Results for films with (110) faces that contain tellurium: electron affinity, ionisation energy and band gap

The table lists the electron affinity, ionisation energy and band gap of 9 films with (110) faces that contain tellurium, as calculated with HSE06 in VASP. The crystal structures had been relaxed with PBEsol before these calculations.

```
crystal,crystal structure,film,electron affinity (eV),ionisation energy (eV),band gap (eV)
InTe(110),C2/m,16.6 Å,4.902,5.44,0.54
InCuTe2(110),I-42d,6.5 Å,4.454,5.36,0.91
Sb4Te3Se3(110),P-1,7.0 Å,4.088,5.30,1.21
Hg2TeSe(110),–,"9 Å, Te at the surface",4.054,5.23,1.17
HgTe(110),zinc blende,9.2 Å,4.041,5.29,1.25
GaAgTe2(110),I-42d,11.1 Å,3.661,5.69,2.03
MgZnTe2(110),–,"11 Å, Te at the surface",3.165,6.02,2.85
CaTe(110),rock salt,6.7 Å,2.668,4.35,1.68
LiTeH(110),Pmc2_1,3.7 Å,1.867,5.88,4.02
```

In most cases, the crystals with a larger electron affinity are those with a smaller band gap. One exception concerns Sb4Te3Se3(110) and Hg2TeSe(110). The electron affinity is larger for Sb4Te3Se3(110) (4.088 eV) than for Hg2TeSe(110) (4.054 eV), while the band gap of Sb4Te3Se3(110), at 1.21 eV, is larger than that of Hg2TeSe(110), at 1.17 eV. The electron affinity ranges from 1.867 eV for LiTeH(110) to 4.902 eV for InTe(110).